# Summary of computed maximum atomic spin moment and gap between filled and empty levels for hydrogen interstitials

The table lists the maximum atomic spin moment and gap between filled and empty levels of 8 hydrogen interstitials, calculated with r2SCAN in VASP.

| crystal | crystal structure | defect | max. spin moment of an atom (μB) | gap between filled and empty levels (eV) |
|---|---|---|---|---|
| NaYbS2 | R-3m | H interstitial, cell of 29 atoms | 0.2 | 0.9 |
| MgO | rock salt | H interstitial, cell of 33 atoms | 0.3 | 1.9 |
| ThTi2O6 | C2/c | H interstitial, cell of 37 atoms | 0.4 | 0.5 |
| ScAlO3 | R3c | H interstitial, cell of 71 atoms | 0.1 | 0.0 |
| Y2O3 | R-3c | H interstitial, cell of 31 atoms | 0.3 | 2.0 |
| B2AsP | P-4m2 | H interstitial, cell of 33 atoms | 0.3 | 0.2 |
| WO3 | ReO3 type | H interstitial, cell of 33 atoms | 0.4 | 0.5 |
| BaTiSi3O9 | P-6c2 | H interstitial, cell of 29 atoms | 0.7 | 0.1 |

The gap between filled and empty levels ranged from 0.0 eV for the H interstitial in ScAlO3 to 2.0 eV for the H interstitial in Y2O3. The data gave no indication that the maximum atomic spin moment and the gap between filled and empty levels were related.